I have now computed minimum optical phonon frequency, volume per atom and maximum zone-centre phonon frequency without LO shift for 11 crystals of three elements with optB88-vdW, running CP2K, and the results are collected in the following table.

| crystal | structure | min. optical phonon at Γ (cm⁻¹) | volume per atom (Å³) | max. phonon at Γ, no LO shift (cm⁻¹) |
|---|---|---|---|---|
| InBN2 | P3m1 | 120 | 10.881 | 1112.2 |
| AlAuO2 | P6_3/mmc | 54 | 11.439 | 761.6 |
| AlGaCo2 | P4/mmm | 174 | 11.798 | 342.5 |
| LiRh2As | Heusler | 159 | 13.304 | 409.1 |
| Sr2ZrO4 | I4/mmm | 79 | 15.786 | 600.7 |
| Si2GeC | Pmm2 | 167 | 15.977 | 587.9 |
| ReSeS | R3m | 160 | 19.316 | 351.8 |
| Mo4TeSe7 | Cm | 95 | 22.974 | 319.9 |
| MoTeSe | P6_3mc | 20 | 24.332 | 304.8 |
| BiSbTe3 | P2/m | 29 | 35.584 | 148.1 |
| In4BiSb3 | P-43m | 22 | 38.017 | 157.9 |

On the whole, a lower maximum zone-centre phonon frequency without LO shift is mostly found in the crystals whose volume per atom is larger. I note an exception in Si2GeC compared with AlGaCo2: its volume per atom is larger (15.977 Å³ versus 11.798 Å³), while its maximum zone-centre phonon frequency without LO shift is higher (587.9 cm⁻¹ versus 342.5 cm⁻¹).

I find the largest volume per atom for In4BiSb3, at 38.017 Å³, and the smallest volume per atom for InBN2, at 10.881 Å³. The 3 crystals that contain tellurium have a mean volume per atom of 27.630 Å³, while the others average 17.065 Å³.